Results for crystals of three elements: volume per atom, band gap, elastic constant C33 and density of states near the Fermi level

Below are the volume per atom, band gap, elastic constant C33 and density of states near the Fermi level of 14 crystals of three elements. They were calculated with CP2K, using PBE+D3(BJ).

```
crystal             volume per atom (Å³)  band gap (eV)  C33 (GPa)  DOS within 0.2 eV of the Fermi level (states/eV per atom)
Na2InSn (P6_3/mmc)                  28.5            0.0       43.3                                                        0.5
Cd2BiCl (R3m)                       34.8            0.0       15.6                                                        0.2
Al2PN (P-4m2)                       14.7            0.0      162.0                                                        0.1
InAuSb2 (R3m)                       32.2            0.0       56.2                                                        0.6
Cd2SbCl (R3m)                       33.2            0.0       25.3                                                        0.2
Zn3TeSe2 (P-3m1)                    20.2            0.0      121.3                                                        0.2
GeSn2C (P-4m2)                      22.3            0.0      112.7                                                        0.1
BaAlSi (P-6m2)                      27.0            0.0       79.4                                                        0.5
Cd3TeSe2 (P-3m1)                    24.5            0.0       92.7                                                        0.2
CaIn2Si2 (P4mm)                     27.4            0.0       60.3                                                        0.2
MgTl2As2 (R-3m)                     26.7            0.0       74.5                                                        0.3
MgAl2As2 (R-3m)                     21.3            0.0      127.3                                                        0.1
Bi2TeO2 (I4/mmm)                    20.4            0.0      101.5                                                        0.0
ZnGeN2 (P-6m2)                      13.2            0.0       86.0                                                        0.4
```

The highest elastic constant C33 was found for Al2PN, at 162.0 GPa. The lowest elastic constant C33 belonged to Cd2BiCl, at 15.6 GPa. Volume per atom and elastic constant C33 tended to move in opposite directions: where the volume per atom was larger, the elastic constant C33 was mostly lower. MgAl2As2 was an exception when compared with ZnGeN2. Its volume per atom was larger, 21.3 Å³ against 13.2 Å³, and yet its elastic constant C33 was higher, 127.3 GPa against 86.0 GPa.